For 15 crystals of space group Pmm2, I ran SevenNet-0 calculations in SevenNet and collected the density and mean nearest-neighbour distance in the table below. Unlike the other columns, the mean atomic mass comes from the formula, not from the calculations.

```
crystal       density (g/cm³)  mean nearest-neighbour distance (Å)  mean atomic mass (u)
Cd4TeSeS2                 5.1                                2.638                  90.0
TaNbO5                    5.8                                1.897                  50.6
Nb2O5                     4.8                                1.955                  38.0
NaLiMn2O4                 4.0                                2.038                  25.5
CoNiCuRh                  9.7                                2.504                  71.0
TiSnPb2Se6                5.8                                2.603                 105.5
GaInAsN                   5.8                                2.211                  68.4
AlGa3P4                   3.6                                2.381                  45.0
Cu3Ag3Sn2                 9.2                                2.819                  94.0
MgZn2S3                   3.3                                2.380                  41.9
Al8Co3Ni2Cu3              5.9                                2.495                  43.8
MgZn3S4                   3.5                                2.373                  43.6
Cd8Te3Se3S2               6.1                                2.729                  98.9
La2WMoN6                  7.3                                2.009                  64.2
Al5InAs6                  4.0                                2.492                  58.3
```

There is a tendency for the mean nearest-neighbour distance to be larger where the mean atomic mass is higher. The trend breaks for GaInAsN and Al8Co3Ni2Cu3. Although GaInAsN has the higher mean atomic mass of the two (68.4 u and 43.8 u), its mean nearest-neighbour distance is smaller, at 2.211 Å against 2.495 Å. The mean nearest-neighbour distance ranges from 1.897 Å for TaNbO5 up to 2.819 Å for Cu3Ag3Sn2.